Crystals that contain indium compared by Grüneisen parameter, density and entropy at 298 K

The table lists the Grüneisen parameter, density and entropy at 298 K of 10 crystals that contain indium. All values were calculated with PBEsol in VASP.

<table>
<tr><th>crystal</th><th>structure</th><th>Grüneisen parameter at 300 K</th><th>density (g/cm³)</th><th>entropy at 298 K (J/(K·mol of atoms))</th></tr>
<tr><td>AlIn2As3</td><td>P3m1</td><td>0.5</td><td>5.06</td><td>35</td></tr>
<tr><td>In3As2P</td><td>I-4m2</td><td>0.6</td><td>5.33</td><td>37</td></tr>
<tr><td>GaIn2SbAs2</td><td>I-4m2</td><td>0.7</td><td>5.58</td><td>39</td></tr>
<tr><td>InAs</td><td>wurtzite</td><td>0.6</td><td>5.57</td><td>39</td></tr>
<tr><td>GaIn2Cu3O6</td><td>C2/m</td><td>0.7</td><td>6.37</td><td>23</td></tr>
<tr><td>InAs</td><td>NiAs type</td><td>2.0</td><td>6.87</td><td>45</td></tr>
<tr><td>GaIn3Sb4</td><td>P-43m</td><td>0.6</td><td>5.66</td><td>43</td></tr>
<tr><td>AlInAg2Te4</td><td>I-4</td><td>0.6</td><td>5.73</td><td>45</td></tr>
<tr><td>ScIn3</td><td>Cu3Au type</td><td>2.0</td><td>7.31</td><td>43</td></tr>
<tr><td>GaIn2N3</td><td>P-3m1</td><td>2.7</td><td>8.21</td><td>24</td></tr>
</table>

The density ranges from 5.06 g/cm³ for AlIn2As3 to 8.21 g/cm³ for GaIn2N3. Sorting by Grüneisen parameter roughly sorts by density in the same direction. The match is not exact. GaIn2SbAs2 has a larger Grüneisen parameter than AlInAg2Te4, at 0.7 against 0.6. Yet its density is lower, at 5.58 g/cm³ against 5.73 g/cm³.